This table contains 13 crystals of space group P-3m1 that contain carbon and their heat capacity at 300 K, shear modulus, basal-plane thermal expansion coefficient at 300 K and Grüneisen parameter, each calculated with PET-OMAD-S in UPET 0.3.1.

```
crystal,isobaric heat capacity at 300 K (J/(K·mol of atoms)),shear modulus (GPa),basal-plane thermal expansion coefficient at 300 K (×10⁻⁶/K),Grüneisen parameter at 300 K
HfTaC2,19.8,148.80,5.4,1.60
Hf2TaC2N,18.9,171.88,5.5,1.61
Hf2TiC3,18.7,167.53,5.9,1.78
Hf2TaC3,18.8,173.48,6.0,1.70
Zr2TaC2N,18.9,155.96,6.1,1.59
WMoC2,18.4,249.46,6.7,1.88
Ti2TaC2N,18.0,171.24,7.3,1.64
VMoC2,18.3,216.84,7.9,1.81
Rb2PtC2,21.5,17.57,35.2,1.35
Rb2PdC2,21.7,14.23,35.9,1.18
K2PtC2,21.4,19.39,37.0,1.37
K2PdC2,21.5,15.64,37.1,1.15
Cs2PtC2,21.8,14.58,42.4,1.67
```

WMoC2 shows the highest shear modulus, 249.46 GPa, while Rb2PdC2 shows the lowest shear modulus, 14.23 GPa. The heat capacity at 300 K is mostly lower where the shear modulus is higher, though not in every case. Hf2TaC2N and Hf2TiC3 run against this tendency: Hf2TaC2N has the higher shear modulus (171.88 GPa against 167.53 GPa), yet its heat capacity at 300 K is higher (18.9 J/(K·mol of atoms) against 18.7 J/(K·mol of atoms)). Likewise, Hf2TaC3 has a higher shear modulus than Ti2TaC2N (173.48 GPa and 171.24 GPa, respectively), while the heat capacity at 300 K of Hf2TaC3 (18.8 J/(K·mol of atoms)) is higher than that of Ti2TaC2N (18.0 J/(K·mol of atoms)). Averaged over the 3 crystals that contain platinum, the shear modulus is 17.18 GPa, against 148.51 GPa for the rest. In the series Ti2TaC2N 171.24 GPa, Zr2TaC2N 155.96 GPa, Hf2TaC2N 171.88 GPa, one element is replaced by the next one down its group, but the shear modulus neither rises nor falls throughout.